Table of band gap, ionisation energy and mean nearest-neighbour distance: films with (110) faces

Here you will find 16 films with (110) faces together with their band gap, ionisation energy and mean nearest-neighbour distance. Every value comes from a PBE calculation run in VASP.

\begin{tabular}{lrrrrr}
\hline
crystal & crystal structure & film & band gap (eV) & ionisation energy (eV) & mean nearest-neighbour distance (Å) \\
\hline
SiO2(110) & C222\_1 & 4.4 Å & 5.413 & 8.33 & 1.6393 \\
RbBr(110) & rock salt & 9.9 Å & 3.720 & 5.48 & 3.3931 \\
Cs2KScCl6(110) & Fm-3m & 11.7 Å & 3.705 & 6.59 & 2.7850 \\
BaPbCl4(110) & – & 10 Å, Pb at the surface & 3.590 & 6.81 & 2.9293 \\
LaNO4(110) & I4\_1/amd & 7.5 Å & 3.050 & 6.07 & 1.5709 \\
LiPN2(110) & I-42d & 6.4 Å & 2.999 & 5.95 & 1.6887 \\
ZnS(110) & zinc blende & 9.6 Å & 2.343 & 6.06 & 2.3110 \\
Ta2O5(110) & Cmmm & 14.9 Å & 2.309 & 6.46 & 1.9219 \\
CaO(110) & rock salt & 6.8 Å & 2.220 & 3.70 & 2.2492 \\
Na2Li4Te3(110) & – & 8 Å, Li at the surface & 2.064 & 4.99 & 3.0012 \\
Na2Se(110) & antifluorite & 14.5 Å & 1.938 & 4.61 & 2.9153 \\
CdSe(110) & zinc blende & 13.2 Å & 1.111 & 5.70 & 2.6439 \\
Sc2InN3(110) & I4/mmm & 6.9 Å & 1.109 & 4.08 & 2.2209 \\
MgSe(110) & rock salt & 9.7 Å & 0.746 & 4.82 & 2.6557 \\
InN(110) & zinc blende & 7.1 Å & 0.613 & 5.26 & 2.1294 \\
BSb(110) & zinc blende & 7.5 Å & 0.199 & 4.74 & 2.2442 \\
\hline
\end{tabular}

There is a general trend in the table for the band gap to be larger where the ionisation energy is higher. An example that goes the other way: the ionisation energy of InN(110) (5.26 eV) is higher than that of CaO(110) (3.70 eV), and still InN(110) has a smaller band gap, 0.613 eV compared with 2.220 eV.